### Degree of spin polarisation near the Fermi level, mean nearest-neighbour distance and net spin moment per atom in a set of crystals that contain nitrogen

The following table holds calculated values. It gives the degree of spin polarisation near the Fermi level, mean nearest-neighbour distance and net spin moment per atom for 10 crystals that contain nitrogen. The calculations used PBE in GPAW.

```
crystal           degree of spin polarisation (%)  mean nearest-neighbour distance (Å)  net moment per atom (μB)
Co3N (P6_322)                                52.9                                 1.88                     0.731
Fe3N (P6_322)                                47.7                                 1.91                     1.543
VN (zinc blende)                             55.5                                 1.93                     0.412
ZnCo3N (Pm-3m)                               35.7                                 2.03                     0.594
Fe3NiN (Pm-3m)                               63.7                                 2.05                     1.612
Mn3ZnN (Pm-3m)                               21.1                                 2.05                     0.813
TiNbVN3 (Imm2)                               14.3                                 2.10                     0.101
ScV2IN2 (P-6m2)                               2.3                                 2.17                     0.122
Hf3VCN3 (Amm2)                               11.9                                 2.22                     0.124
Zr2CrCN2 (P-3m1)                             31.2                                 2.22                     0.390
```

Where the degree of spin polarisation near the Fermi level is higher, the net spin moment per atom is usually larger too. VN and Mn3ZnN go against this tendency. The degree of spin polarisation near the Fermi level of VN is higher, at 55.5 % against 21.1 %. Yet its net spin moment per atom is smaller, at 0.412 μB against 0.813 μB. The net spin moment per atom ranges from 0.101 μB for TiNbVN3 to 1.612 μB for Fe3NiN.